Minimum direct gaps of crystals of space group R3c from calculation

Calculations with HSEsol in VASP supplied the minimum direct gaps shown here for 11 crystals of space group R3c. All crystal structures had been relaxed with PBEsol before these calculations. The mean atomic mass needs no calculation beyond the formula itself.

```
crystal  mean atomic mass (u)  minimum direct gap (eV)
YScO3                    36.4                      6.2
ScGaO3                   32.5                      5.6
AlGaO3                   28.9                      5.8
BiFeO3                   62.6                      3.1
AlBiO3                   56.8                      4.2
GaInO3                   46.5                      3.4
ScAlO3                   24.0                      6.8
ScInO3                   41.6                      4.3
NaNbO3                   32.8                      4.1
LuGaO3                   58.5                      5.3
ScBiO3                   60.4                      4.3
```

As a rule, though not always, the entries with a larger minimum direct gap show a lower mean atomic mass. LuGaO3 and NaNbO3 run against this tendency: LuGaO3 has the larger minimum direct gap of the two (5.3 eV against 4.1 eV), yet its mean atomic mass is higher (58.5 u against 32.8 u). Along the series ScAlO3 6.8 eV, ScGaO3 5.6 eV, ScInO3 4.3 eV, only one element changes, moving down its group, and the minimum direct gap falls at each step. Mean minimum direct gap: 3.9 eV for the 3 crystals that contain bismuth, 5.2 eV for the others.